## Calculated change in volume per atom and density of states near the Fermi level of cadmium-doped crystals

We report calculated change in volume per atom and density of states near the Fermi level for 16 cadmium-doped crystals. Calculations used PBE in the unnamed plane-wave code.

```
crystal      crystal structure                                                               defect  change in volume (%)  DOS within 0.4 eV of the Fermi level (states/eV per atom)
Tl6BiSb5                 P-4m2                                           Cd-doped, cell of 24 atoms                -1.254                                                       0.25
Li2Mg                     Cmcm                                           Cd-doped, cell of 36 atoms                -0.939                                                       0.48
InSb                      Cmcm                                           Cd-doped, cell of 24 atoms                -0.285                                                       0.40
In2Ni3S2                  R-3m                                           Cd-doped, cell of 28 atoms                -0.066                                                       0.48
ZrTiInN                  P-6m2                                           Cd-doped, cell of 32 atoms                -0.013                                                       0.49
Hf6NiSb2                 P-62m                                           Cd-doped, cell of 27 atoms                 0.042                                                       0.73
Mg2AgPd                   Cmmm  Cd-doped, +1.2% biaxial strain in the (110) plane, cell of 32 atoms                 0.388                                                       0.35
TiTaAl2                   P2/m                                           Cd-doped, cell of 36 atoms                 0.746                                                       0.89
AgSe               zinc blende                                           Cd-doped, cell of 32 atoms                 0.759                                                       0.83
LuAl7Au3                  R-3c                                           Cd-doped, cell of 44 atoms                 0.817                                                       0.18
Cu8Ag3AuSn4                 Cm                                           Cd-doped, cell of 32 atoms                 0.984                                                       0.30
AlIr                      P3m1   Cd-doped, −3% biaxial strain in the (0001) plane, cell of 32 atoms                 1.114                                                       0.55
AlGaPN                    Pmm2                                           Cd-doped, cell of 32 atoms                 1.375                                                       0.12
ScBAs2                      Cm                                           Cd-doped, cell of 36 atoms                 1.559                                                       0.29
AlGaFeCo                  P4mm                                           Cd-doped, cell of 32 atoms                 1.851                                                       0.80
Mn3PdTe4                  C2/m                                           Cd-doped, cell of 32 atoms                 1.977                                                       0.51
```

Cd-doped TiTaAl2 has the highest density of states near the Fermi level in the table (0.89 states/eV per atom), and Cd-doped AlGaPN has the lowest density of states near the Fermi level (0.12 states/eV per atom). Within this table, change in volume per atom does not follow density of states near the Fermi level in any evident way.